For 12 crystals of the Cu3Au type, we collect here the lattice parameter a, Debye temperature and shear modulus as calculated with PET-OMat-S using UPET 0.3.1.

| crystal | a (Å) | elastic Debye temperature (K) | shear modulus (GPa) |
|---|---|---|---|
| CuRu3 | 3.779 | 398.6 | 91.08 |
| CaAg3 | 4.406 | 133.7 | 8.50 |
| NiPt3 | 3.873 | 276.4 | 74.65 |
| Sc3Zn | 4.410 | 335.4 | 30.70 |
| Al3Rh | 3.872 | 424.5 | 50.48 |
| NiRu3 | 3.745 | 494.5 | 141.68 |
| Ni3Pt | 3.645 | 383.6 | 89.01 |
| CuIr3 | 3.836 | 283.6 | 78.70 |
| Li3Cu | 3.918 | 237.1 | 7.13 |
| FeAu3 | 4.069 | 115.0 | 12.01 |
| Ni3Au | 3.689 | 337.6 | 68.03 |
| LaIn3 | 4.796 | 203.8 | 25.10 |

Looking down the table, the crystals with a higher Debye temperature mostly show a higher shear modulus as well. Not every crystal follows this pattern. Compare Al3Rh and CuIr3, whose Debye temperature values are 424.5 K and 283.6 K, respectively. Although the Debye temperature of Al3Rh is higher, its shear modulus (50.48 GPa) is lower than that of CuIr3 (78.70 GPa).